For 6 crystals that contain oxygen, the band gap, bulk modulus and density of states near the Fermi level listed here were calculated with revPBE, using SIESTA.

| crystal | structure | band gap (eV) | bulk modulus (GPa) | DOS within 0.2 eV of the Fermi level (states/eV per atom) |
|---|---|---|---|---|
| BaTaO3 | cubic perovskite | 0.00 | 166.45 | 0.24 |
| TaIrO4 | Cmmm | 0.00 | 243.07 | 0.25 |
| ReWO6 | P4/mmm | 0.00 | 239.03 | 0.17 |
| ScGaO3 | cubic perovskite | 0.00 | 99.30 | 1.00 |
| CrWO6 | P4/mmm | 0.00 | 211.06 | 0.44 |
| ScInO3 | cubic perovskite | 0.00 | 118.41 | 0.54 |

A higher density of states near the Fermi level is, for the most part, accompanied by a lower bulk modulus. One exception is TaIrO4: its density of states near the Fermi level is higher than that of BaTaO3 (0.25 states/eV per atom against 0.24 states/eV per atom), yet its bulk modulus, 243.07 GPa, is higher than that of BaTaO3, 166.45 GPa. The bulk modulus ranges from 99.30 GPa for ScGaO3 to 243.07 GPa for TaIrO4.